# Point defects in crystals that contain scandium: change in volume per atom and distance to the site's neighbours

For 13 point defects in crystals that contain scandium, the change in volume per atom and distance to the site's neighbours were calculated in VASP with r2SCAN. The results are tabulated here.

| crystal | crystal structure | defect | change in volume (%) | mean distance to neighbours (Å) |
|---|---|---|---|---|
| Sc3Al2GaN6 | Cm | 8.33% O | -1.091 | 2.0446 |
| YSc2In2N5 | I4mm | 25% Ti | -0.887 | 2.2709 |
| ScPt3 | Cu3Au type | 8.33% Li | -0.410 | 2.7978 |
| ScP | rock salt | Zr-doped, cell of 32 atoms | -0.381 | 2.6519 |
| Sc4AlN5 | I4/m | Sn-doped, cell of 30 atoms | 0.139 | 2.2195 |
| Sc2InN3 | I4/mmm | Zr-doped, cell of 30 atoms | 0.377 | 2.2566 |
| ScInN2 | P2/m | O-doped, cell of 24 atoms | 0.403 | 2.3483 |
| ScAl2Ga3N6 | Cm | 5.56% C | 0.680 | 2.0310 |
| ScAl2GaO6 | Imm2 | N-doped, cell of 40 atoms | 0.913 | 1.9889 |
| ScAlIn2O6 | R3 | Ge-doped, cell of 40 atoms | 1.556 | 1.9448 |
| ScAl2In2N5 | R3m | 16.7% Cd | 2.823 | 2.2816 |
| ScTaO4 | I-4m2 | 25% F | 4.711 | 2.1643 |
| ScInO3 | R-3 | 8.33% Cl | 7.048 | 2.7345 |

Of all entries, ScInO3 with 8.33% Cl shows the largest change in volume per atom (7.048 %) and Sc3Al2GaN6 with 8.33% O the smallest change in volume per atom (-1.091 %). No clear relation between the change in volume per atom and the distance to the site's neighbours is seen in this table. The 4 crystals that contain oxygen have a mean change in volume per atom of 3.557 %, the others one of 0.184 %.